## Calculated net spin moment per atom and volume per atom of crystals that contain manganese

Listed below are 8 crystals that contain manganese with their net spin moment per atom and volume per atom, as computed with PBEsol in GPAW.

```
crystal            net moment per atom (μB)  volume per atom (Å³)
MnCoNi2 (F-43m)                         1.4                 10.94
MnFe3Co2 (P4/mmm)                       2.0                 11.00
MnFeCo2 (P4/mmm)                        2.2                 11.21
MnFe2Pd3 (Pmmm)                         1.8                 13.60
MnGaAgPt (F-43m)                        1.0                 14.93
MnAu2 (I4/mmm)                          1.3                 16.22
MnCu2PtS4 (Fmm2)                        0.2                 17.32
MnBeSeS (Pmm2)                          1.2                 18.93
```

A larger net spin moment per atom tends to accompany a smaller volume per atom, though not in every case. Although MnFeCo2 has a larger net spin moment per atom than MnCoNi2 (2.2 μB and 1.4 μB), its volume per atom of 11.21 Å³ is larger than the 10.94 Å³ of MnCoNi2.

Some of the crystals considered exist only on paper, and calculations of this type do not show whether all of them can be produced.